Computed density, Young's modulus, bulk modulus and volume per atom of crystals of two elements

The values in this table are density, Young's modulus, bulk modulus and volume per atom for 9 crystals of two elements, calculated in SIESTA at the PBE+SOC level.

```
crystal,density (g/cm³),Young's modulus (GPa),bulk modulus (GPa),volume per atom (Å³)
MgS (zinc blende),1.98,51.2,53,23.6
MgTe (zinc blende),3.60,35.1,35,35.0
BaS (rock salt),4.20,62.7,43,33.5
BaSe (rock salt),4.84,55.8,38,37.1
BaO (rock salt),5.83,99.9,71,21.8
InN (wurtzite),6.49,123.9,110,16.5
InN (zinc blende),6.49,125.1,111,16.5
ZrN (rock salt),7.16,364.0,240,12.2
HfN (rock salt),13.62,358.7,251,11.7
```

At the top end of the Young's modulus column sits ZrN with 364.0 GPa. At the bottom end sits MgTe with 35.1 GPa. The Young's modulus and the density broadly move together here. A higher Young's modulus usually means a higher density, though not in every case. MgS and MgTe are a case where the trend breaks. Although MgS has the higher Young's modulus, at 51.2 GPa versus 35.1 GPa, its density is lower, at 1.98 g/cm³ versus 3.60 g/cm³. The Young's modulus decreases step by step along BaO 99.9 GPa, BaS 62.7 GPa, BaSe 55.8 GPa, where one element goes down the group. The mean Young's modulus is 242.9 GPa for the 4 crystals that contain nitrogen and 60.9 GPa for all the others. With Young's moduli of 364.0 GPa and 358.7 GPa, ZrN and HfN are very close in Young's modulus. Their densities, 7.16 g/cm³ and 13.62 g/cm³, are not.